A computational survey of band gap, mean nearest-neighbour distance and effective electron mass in crystals that contain sodium

Using ABINIT at the PBEsol level, we have calculated the band gap, mean nearest-neighbour distance and effective electron mass of 12 crystals that contain sodium. The results are collected in the table below.

| crystal | structure | band gap (eV) | mean nearest-neighbour distance (Å) | electron mass (mₑ) |
|---|---|---|---|---|
| NaAgCl2 | R3m | 1.9 | 2.5737 | 0.370 |
| BaNaNbSnO6 | F-43m | 3.3 | 2.1626 | 0.377 |
| Rb3NaLi4O4 | Pm | 2.3 | 2.1451 | 0.413 |
| Na3Li5O4 | P-43m | 3.4 | 2.1326 | 0.496 |
| NaTa2AgO6 | Amm2 | 2.2 | 2.1265 | 0.404 |
| RbNa3Li4O4 | Pm | 2.5 | 2.0866 | 0.436 |
| NaSbO3 | Cmcm | 1.0 | 2.0672 | 0.480 |
| NaNbO3 | Amm2 | 2.0 | 2.0175 | 0.475 |
| NaLiTa2O6 | R3 | 3.4 | 1.9820 | 0.866 |
| NaLiTa2O6 | Amm2 | 2.6 | 1.9707 | 0.468 |
| NaAlO2 | P4_12_12 | 3.7 | 1.8944 | 0.425 |
| Na2LiN3O6 | Imm2 | 2.1 | 1.5375 | 4.063 |

The largest effective electron mass in the table belongs to Na2LiN3O6 (4.063 mₑ), and the smallest to NaAgCl2 (0.370 mₑ). The effective electron mass and the mean nearest-neighbour distance broadly move in opposite directions: where the former is larger, the latter is usually smaller. Na3Li5O4 and NaAlO2 run counter to this tendency. The effective electron mass of Na3Li5O4 (0.496 mₑ) exceeds that of NaAlO2 (0.425 mₑ), whereas the mean nearest-neighbour distance of Na3Li5O4 (2.1326 Å) is larger than that of NaAlO2 (1.8944 Å).